**Calculated band gap and mean nearest-neighbour distance of crystals that contain potassium**

This table contains 16 crystals that contain potassium. Their band gap and mean nearest-neighbour distance were computed with r2SCAN+D4 in VASP.

| crystal | structure | band gap (eV) | mean nearest-neighbour distance (Å) |
|---|---|---|---|
| KCl | rock salt | 5.9 | 3.13 |
| KBr | P6_3/mmc | 4.8 | 3.23 |
| KBr | zinc blende | 4.9 | 3.18 |
| K4Br3Cl | Im-3m | 5.0 | 3.39 |
| K2O | antifluorite | 2.3 | 2.75 |
| KCl | CsCl type | 5.9 | 3.25 |
| KH | rock salt | 3.9 | 2.81 |
| KCdF3 | cubic perovskite | 3.8 | 2.38 |
| KMgSb | P4/nmm | 1.7 | 3.15 |
| K2BrCl | P4/mmm | 5.2 | 3.34 |
| KBr | CsCl type | 4.8 | 3.42 |
| CsKBi2O6 | Fm-3m | 0.0 | 2.31 |
| CsKSe | half-Heusler | 2.2 | 3.51 |
| CsKH2F4 | I422 | 7.3 | 1.59 |
| KCaF3 | cubic perovskite | 7.1 | 2.39 |
| KBr | rock salt | 5.1 | 3.29 |

Among the crystals listed, CsKSe has the largest mean nearest-neighbour distance, at 3.51 Å, and CsKH2F4 the smallest, at 1.59 Å. The mean nearest-neighbour distance and the band gap vary largely independently of each other in the table. Nearly equal mean nearest-neighbour distance (3.13 Å for KCl (rock salt), 3.15 Å for KMgSb) does not imply similar band gap here, as the values of 5.9 eV and 1.7 eV show.